The maximum atomic spin moment and density of states near the Fermi level of crystals that contain manganese

The following table gives the calculated maximum atomic spin moment and density of states near the Fermi level of 12 crystals that contain manganese. The calculations were carried out with SCAN in GPAW 26.7.0. The geometries had been obtained in advance by relaxation with PBE. The mean atomic mass given in the table is not a result of the calculations but follows directly from the formula.

| crystal | structure | mean atomic mass (u) | max. spin moment of an atom (μB) | DOS within 0.2 eV of the Fermi level (states/eV per atom) |
|---|---|---|---|---|
| MnPtSb | half-Heusler | 124 | 4.043 | 0.3 |
| Mn2GaAg4Pb | R-3m | 102 | 4.167 | 0.3 |
| Mn2GaAg4Sn | R-3m | 91 | 4.118 | 0.3 |
| MnCrTe2 | R3m | 91 | 4.344 | 0.4 |
| Mn2GaAg4Si | R-3m | 80 | 4.074 | 0.3 |
| Mn3GaFe3Bi | P-6m2 | 76 | 2.527 | 0.7 |
| CsMn2P2 | I4/mmm | 61 | 2.237 | 0.5 |
| MnAl4Au | I422 | 60 | 2.641 | 0.4 |
| MnCo4Ni3 | P-4m2 | 58 | 3.351 | 0.7 |
| MnMoP2 | P-3m1 | 53 | 2.339 | 0.4 |
| Mn3FeSi4 | R3 | 42 | 2.079 | 0.3 |
| MnAl4Cu | I422 | 38 | 1.828 | 0.3 |

Crystals with a higher mean atomic mass tend to have a larger maximum atomic spin moment as well. Comparison of MnPtSb with MnCrTe2 shows a departure from this pattern. The mean atomic mass of MnPtSb is higher (124 u compared with 91 u), whereas its maximum atomic spin moment is smaller (4.043 μB compared with 4.344 μB). Among the crystals listed, MnCrTe2 has the largest maximum atomic spin moment, at 4.344 μB, whereas the smallest maximum atomic spin moment, 1.828 μB, belongs to MnAl4Cu. The 3 crystals that contain silver have a mean maximum atomic spin moment of 4.120 μB, while the mean for the remaining crystals is 2.821 μB.